Computed minimum optical phonon frequency, formation energy and mean nearest-neighbour distance of selected crystals that contain antimony

Listed are 8 crystals that contain antimony with their minimum optical phonon frequency, formation energy and mean nearest-neighbour distance, as calculated by SG4 in VASP 6.6.1. The column of mean atomic mass is derived from the chemical formula alone.

| crystal | structure | min. optical phonon at Γ (cm⁻¹) | formation energy (eV/atom) | mean atomic mass (u) | mean nearest-neighbour distance (Å) |
|---|---|---|---|---|---|
| Al4GaSb2As3 | I-4m2 | 42.8 | -0.207 | 65 | 2.52 |
| GaHgSbSe | R3m | 26.6 | -0.173 | 118 | 2.55 |
| Al2SbAs | R3m | 52.7 | -0.157 | 63 | 2.51 |
| GaHgSbTe | R3m | 25.5 | -0.092 | 130 | 2.67 |
| Ga3InSb4 | P-43m | 38.7 | -0.046 | 101 | 2.67 |
| Ga2In5Sb7 | R3m | 18.9 | -0.011 | 112 | 2.75 |
| BiSbSe3 | C2/m | -74.0 | -0.004 | 114 | 2.69 |
| AlSb | Cmcm | 60.5 | 0.006 | 74 | 2.80 |

A higher minimum optical phonon frequency mostly goes with a lower mean atomic mass. One departure from this is found for GaHgSbSe compared with Ga2In5Sb7. The minimum optical phonon frequency is higher for GaHgSbSe (26.6 cm⁻¹ against 18.9 cm⁻¹), but the mean atomic mass is higher (118 u against 112 u). Likewise, the tendency is not followed by GaHgSbTe and BiSbSe3. A higher minimum optical phonon frequency is found for GaHgSbTe than for BiSbSe3 (25.5 cm⁻¹ and -74.0 cm⁻¹, respectively), while the mean atomic mass of GaHgSbTe, at 130 u, is higher than that of BiSbSe3, at 114 u. Imaginary phonon frequencies are listed as negative numbers in the table. Their presence means that the structure is not stable in this form.